## Crystals of space group R-3m and their calculated density of states near the Fermi level and Fermi velocity

Calculations with WC in FLEUR have given us the density of states near the Fermi level and Fermi velocity of 9 crystals of space group R-3m, which are set out in the table below. We took the crystal structures as relaxed earlier with PBEsol. Unlike the other columns, the mean atomic mass was not calculated but taken from the formula of each crystal.

```json
[
  {"crystal": "PtRu3", "DOS within 0.2 eV of the Fermi level (states/eV per atom)": 1.0, "mean atomic mass (u)": 124.6, "mean Fermi velocity (×10⁵ m/s)": 5.18},
  {"crystal": "Ga2AsP", "DOS within 0.2 eV of the Fermi level (states/eV per atom)": 0.5, "mean atomic mass (u)": 61.3, "mean Fermi velocity (×10⁵ m/s)": 8.37},
  {"crystal": "IrRu", "DOS within 0.2 eV of the Fermi level (states/eV per atom)": 0.9, "mean atomic mass (u)": 146.6, "mean Fermi velocity (×10⁵ m/s)": 7.20},
  {"crystal": "GaInP2", "DOS within 0.2 eV of the Fermi level (states/eV per atom)": 0.5, "mean atomic mass (u)": 61.6, "mean Fermi velocity (×10⁵ m/s)": 7.07},
  {"crystal": "MgAl", "DOS within 0.2 eV of the Fermi level (states/eV per atom)": 0.4, "mean atomic mass (u)": 25.6, "mean Fermi velocity (×10⁵ m/s)": 11.99},
  {"crystal": "FePt3", "DOS within 0.2 eV of the Fermi level (states/eV per atom)": 1.0, "mean atomic mass (u)": 160.3, "mean Fermi velocity (×10⁵ m/s)": 4.42},
  {"crystal": "NbMo", "DOS within 0.2 eV of the Fermi level (states/eV per atom)": 0.9, "mean atomic mass (u)": 94.4, "mean Fermi velocity (×10⁵ m/s)": 6.05},
  {"crystal": "FeNi3", "DOS within 0.2 eV of the Fermi level (states/eV per atom)": 1.2, "mean atomic mass (u)": 58.0, "mean Fermi velocity (×10⁵ m/s)": 2.70},
  {"crystal": "FePd3", "DOS within 0.2 eV of the Fermi level (states/eV per atom)": 1.0, "mean atomic mass (u)": 93.8, "mean Fermi velocity (×10⁵ m/s)": 3.70}
]
```

In most cases, the crystals whose density of states near the Fermi level is higher are those whose Fermi velocity is lower. Against this trend, IrRu combines a higher density of states near the Fermi level than GaInP2 (0.9 states/eV per atom versus 0.5 states/eV per atom) with a Fermi velocity that is higher (7.20 ×10⁵ m/s versus 7.07 ×10⁵ m/s). Among these crystals, MgAl has the highest Fermi velocity, at 11.99 ×10⁵ m/s, while FeNi3 has the lowest, at 2.70 ×10⁵ m/s.